### Band gap and volume per atom of crystals of space group I-4m2 that contain phosphorus

The table below lists the band gap and volume per atom of 12 crystals of space group I-4m2 that contain phosphorus, calculated with PBE in GPAW 26.7.0.

```
crystal    band gap (eV)  volume per atom (Å³)
LuScP2O8           4.294                11.390
Sc2AsPO8           3.935                11.432
Y2AsPO8            4.092                12.913
AlB2AsP2           0.649                15.332
MgCuPCl            0.000                18.857
Al2GaP3            1.669                21.052
AlGa2P3            1.712                21.174
GeP2Se4            0.000                21.556
In2BAs2P           0.000                22.658
AlGa2As2P          1.045                22.930
InP                0.429                26.314
In2TlP3            0.000                26.963
```

Of the crystals in the table, In2TlP3 had the largest volume per atom (26.963 Å³) and LuScP2O8 the smallest volume per atom (11.390 Å³). On the whole, the band gap tended to be smaller where the volume per atom was larger. AlGa2As2P and MgCuPCl went against the tendency. The volume per atom was larger for AlGa2As2P (22.930 Å³) than for MgCuPCl (18.857 Å³), while the band gap of AlGa2As2P (1.045 eV) was larger than that of MgCuPCl (0.000 eV). The 3 crystals that contain oxygen had a mean volume per atom of 11.912 Å³, the others one of 21.871 Å³.

Volumes from PBE tend to be slightly larger than measured ones, which makes the densities slightly too low.